Calculated density of states near the Fermi level and Fermi velocity for elemental crystals

The table lists density of states near the Fermi level and Fermi velocity for 8 elemental crystals, all calculated with LDA in Quantum ESPRESSO. These calculations used structures relaxed previously with PBE.

```
crystal  structure  DOS within 0.2 eV of the Fermi level (states/eV per atom)  mean Fermi velocity (×10⁵ m/s)
Ru             hcp                                                      0.804                             6.7
In             fcc                                                      0.436                            14.2
Nb             bcc                                                      1.535                             5.5
Ti          P6/mmm                                                      1.034                             2.2
Mo             bcc                                                      0.631                             7.8
In          I4/mmm                                                      0.463                            14.1
Pt             fcc                                                      1.904                             4.1
Sb           Pm-3m                                                      0.510                            15.6
```

On the whole, a higher Fermi velocity went with a lower density of states near the Fermi level in this table. Against this tendency, Nb had a higher Fermi velocity than Ti (5.5 ×10⁵ m/s and 2.2 ×10⁵ m/s) but a higher density of states near the Fermi level (1.535 states/eV per atom and 1.034 states/eV per atom). At the top of the range in Fermi velocity stood Sb with 15.6 ×10⁵ m/s, and at the bottom Ti with 2.2 ×10⁵ m/s.